## Mean nearest-neighbour distance and surface energy of films with (010) faces

The table holds 7 films with (010) faces with their mean nearest-neighbour distance and surface energy, all calculated with SevenNet-l3i5+D3(BJ) using SevenNet.

```
crystal         crystal structure   film  mean nearest-neighbour distance (Å)  surface energy (J/m²)
ZrSi3O8(010)                 Cmmm  9.5 Å                                1.782                  1.297
ScAl3N4(010)                   Cm  6.5 Å                                1.857                  2.107
AlInCu2O4(010)               C2/m  6.0 Å                                1.864                  1.039
Ti2GeSnO8(010)               Immm  9.8 Å                                1.915                  1.284
ZrO2(010)                  Pca2_1  5.1 Å                                2.035                  1.784
YTaPb2O6(010)                Amm2  9.3 Å                                2.070                  0.914
Ga3InAs4(010)                  Cm  8.2 Å                                2.463                  0.688
```

Ga3InAs4(010) has the largest mean nearest-neighbour distance in the table (2.463 Å), and ZrSi3O8(010) has the smallest mean nearest-neighbour distance (1.782 Å). As a rough rule, a higher surface energy comes with a smaller mean nearest-neighbour distance in these crystals. I note ZrO2(010) as an exception. Against AlInCu2O4(010), it has the higher surface energy (1.784 J/m² against 1.039 J/m²), while its mean nearest-neighbour distance is larger (2.035 Å against 1.864 Å).